Formation energy, density, volume per atom and density of states near the Fermi level of crystals of space group I4/mmm

VASP calculations with PBEsol gave the formation energy, density, volume per atom and density of states near the Fermi level of the 12 crystals of space group I4/mmm tabulated below.

\begin{tabular}{lrrrr}
\hline
crystal & formation energy (eV/atom) & density (g/cm³) & volume per atom (Å³) & DOS within 0.2 eV of the Fermi level (states/eV per atom) \\
\hline
Nb2S5 & -0.492 & 2.4 & 33.65 & 0.4 \\
La2CuS4 & -1.612 & 5.3 & 20.96 & 0.2 \\
NaZn2Ge2 & -0.094 & 5.3 & 18.68 & 0.2 \\
SrZn2Ge2 & -0.391 & 6.1 & 19.87 & 0.2 \\
Ba2Bi & -0.828 & 6.1 & 43.53 & 0.7 \\
SrCd4 & -0.243 & 6.9 & 25.90 & 0.5 \\
NiIr2Si6 & -0.545 & 7.8 & 14.51 & 0.3 \\
ZrAgGe & -0.561 & 8.4 & 17.93 & 0.3 \\
AgPt2BiO4 & -0.371 & 11.7 & 13.66 & 1.0 \\
Ag2Au & -0.012 & 13.6 & 16.85 & 0.3 \\
Pt2BC2 & 0.949 & 13.7 & 10.33 & 0.4 \\
Ni2Pt & -0.034 & 14.3 & 12.08 & 1.6 \\
\hline
\end{tabular}

The density is highest for Ni2Pt and lowest for Nb2S5, at 14.3 g/cm³ and 2.4 g/cm³. Where the volume per atom is larger, the density is mostly lower. The tendency fails for SrCd4 compared with NaZn2Ge2: volume per atom 25.90 Å³ against 18.68 Å³, yet density 6.9 g/cm³ against 5.3 g/cm³, so its density is higher despite its larger volume per atom. Compared with NaZn2Ge2, SrCd4 has a larger volume per atom yet a higher density. The cause is its higher mean atomic mass, 107.5 u against 59.8 u. Likewise, the volume per atom of Ba2Bi is larger than that of La2CuS4 (43.53 Å³ against 20.96 Å³), while its density is higher (6.1 g/cm³ against 5.3 g/cm³). Ba2Bi takes up more volume per atom than La2CuS4 but is still denser, since its mean atomic mass of 161.2 u exceeds the 67.1 u of La2CuS4. Crystals that contain platinum (3 in the table) average 13.2 g/cm³ in density, the remaining ones 6.9 g/cm³.